I ran WC calculations in FLEUR MaX-R8.1 for 8 crystals that contain copper, and the table collects the resulting degree of spin polarisation near the Fermi level and maximum atomic spin moment. The atomic positions and cells had been relaxed with PBEsol before I ran these calculations. The mean atomic mass is not a result of the calculations. I read it off the formula.

| crystal | degree of spin polarisation (%) | mean atomic mass (u) | max. spin moment of an atom (μB) |
|---|---|---|---|
| AlCoCu2 (P4mm) | 12.29 | 53 | 0.2 |
| NiCu3 (Cmme) | 27.02 | 62 | 0.3 |
| NiCu3Pt (R3m) | 42.32 | 89 | 0.4 |
| CoCuAgSn (F-43m) | 28.72 | 87 | 0.5 |
| CoCu2Sn (P4mm) | 13.11 | 76 | 0.8 |
| Co6Cu (R-3m) | 67.21 | 60 | 1.6 |
| Co7Cu (P4/mmm) | 72.93 | 60 | 1.7 |
| Sm2CuO4 (I4/mmm) | 94.80 | 61 | 5.0 |

The degree of spin polarisation near the Fermi level and the maximum atomic spin moment largely move in step: the higher the one, the larger the other, as a rule. The rule does not hold for NiCu3Pt compared with CoCu2Sn. Its degree of spin polarisation near the Fermi level is higher (42.32 % versus 13.11 %), but its maximum atomic spin moment is smaller (0.4 μB versus 0.8 μB). Of all the crystals in the table, Sm2CuO4 has the largest maximum atomic spin moment, 5.0 μB. The smallest maximum atomic spin moment, 0.2 μB, belongs to AlCoCu2.